## The bulk modulus and mean nearest-neighbour distance of crystals that contain germanium

Using MACE-MPA-0 in MACE, the bulk modulus and mean nearest-neighbour distance were calculated for 14 crystals that contain germanium, and these values make up the table below. The mean atomic mass in the table is not a result of the calculations, since it follows directly from the chemical formula.

| crystal | structure | bulk modulus (GPa) | mean nearest-neighbour distance (Å) | mean atomic mass (u) |
|---|---|---|---|---|
| HfSi4Ge3O16 | P1 | 26.97 | 1.6794 | 31.86 |
| Al4GeSb2Te | I-42m | 52.40 | 2.5690 | 68.96 |
| SiGePbC | I2_12_12_1 | 68.34 | 2.1548 | 79.98 |
| Hf2GeN4 | Pm | 91.84 | 1.9567 | 69.38 |
| CoIrGe2 | P2_1 | 123.10 | 2.3860 | 99.10 |
| Ge3N4 | P31c | 161.01 | 1.8536 | 39.13 |
| Ni4Ir4Si5Ge3 | Pm | 167.07 | 2.3731 | 85.12 |
| Ni3PdSiGe | P2_1/m | 170.32 | 2.3641 | 63.87 |
| Pt2Ru2Si3Ge | Pm | 173.26 | 2.4178 | 93.65 |
| ZrTiGe2O8 | Immm | 193.45 | 1.9495 | 34.36 |
| BeGeN2 | I-42d | 197.85 | 1.8093 | 27.41 |
| HfSiGeSnO8 | P2 | 202.72 | 1.7974 | 43.83 |
| Al2Pt9Ge | P4/mmm | 224.68 | 2.7639 | 156.86 |
| W2MoSi5Ge | Cm | 267.55 | 2.6016 | 75.19 |

The mean nearest-neighbour distance does not follow the bulk modulus in any obvious pattern across this set of crystals. The two ends of the range of bulk modulus are W2MoSi5Ge, with the highest bulk modulus of 267.55 GPa, and HfSi4Ge3O16, with the lowest bulk modulus of 26.97 GPa.